The table lists the bulk modulus and Young's modulus of 15 crystals that contain cadmium. All values were calculated with SevenNet-0+D3(BJ) in SevenNet.

| crystal | bulk modulus (GPa) | Young's modulus (GPa) |
|---|---|---|
| MgGa4CdO8 (F-43m) | 170 | 151.1 |
| Zn3CdO4 (Cm) | 128 | 84.0 |
| MgZnCdO3 (Cm) | 116 | 84.0 |
| ZnCd2O3 (Cmc2_1) | 112 | 62.3 |
| Sc2Cd3SnO8 (Cm) | 98 | 64.3 |
| CdH2O2 (Cm) | 60 | 56.3 |
| CsCdCO3F (P-6m2) | 58 | 44.9 |
| CdCS3 (R-3c) | 55 | 33.0 |
| CdHg5Se3S3 (Pm) | 51 | 21.2 |
| CdSe (wurtzite) | 51 | 31.7 |
| Zn2CdHgTe2Se2 (Cmm2) | 49 | 32.6 |
| CdSe3C (R-3c) | 47 | 25.2 |
| CaMgCd2Cl8 (P2/m) | 21 | 26.6 |
| Mg2CdCl6 (P-31m) | 19 | 26.1 |
| MgCd2Cl6 (P-31m) | 19 | 24.2 |

In most cases, a higher bulk modulus goes with a higher Young's modulus. There may be exceptions. CdHg5Se3S3 and CaMgCd2Cl8 go against this trend. The bulk modulus of CdHg5Se3S3 is higher (51 GPa against 21 GPa). But its Young's modulus is lower (21.2 GPa against 26.6 GPa). The 7 crystals that contain oxygen have a mean bulk modulus of 106 GPa. For the rest, the mean is 39 GPa.